## Band gap, mean nearest-neighbour distance and density of crystals of space group R3m

We calculated the band gap, mean nearest-neighbour distance and density of 14 crystals of space group R3m with LDA, using Quantum ESPRESSO 7.5. The results are collected in the table.

```
crystal     band gap (eV)  mean nearest-neighbour distance (Å)  density (g/cm³)
TaCuIr3W            0.000                                2.533            19.23
Al2SbP              0.436                                2.430             3.58
MgSnN2              0.000                                2.031             5.19
ZnAlInO4            1.971                                1.927             5.92
LiAlPBr             0.000                                2.330             2.66
MgHgS2              0.621                                2.448             5.17
Cd2Sn2Se3S          0.000                                2.797             6.63
TaBiC2              0.827                                2.099             9.41
MgSiN2              1.647                                1.771             3.16
Ga2SbAs             0.000                                2.479             5.62
B2SbAs              0.642                                2.102             5.87
In2SbAs             0.000                                2.657             5.83
InBAs2              0.000                                2.208             5.75
Y2ScInN4            0.735                                2.313             6.42
```

Crystals with a larger mean nearest-neighbour distance mostly had a smaller band gap, though not in every case. The trend did not hold for MgHgS2 and MgSnN2: MgHgS2 had the larger mean nearest-neighbour distance (2.448 Å, against 2.031 Å for MgSnN2), but its band gap, 0.621 eV, was larger than that of MgSnN2, 0.000 eV. Of the crystals in the table, Cd2Sn2Se3S had the largest mean nearest-neighbour distance (2.797 Å) and MgSiN2 the smallest mean nearest-neighbour distance (1.771 Å).

Volumes from LDA tend to be slightly smaller than measured ones, which makes the densities slightly too high.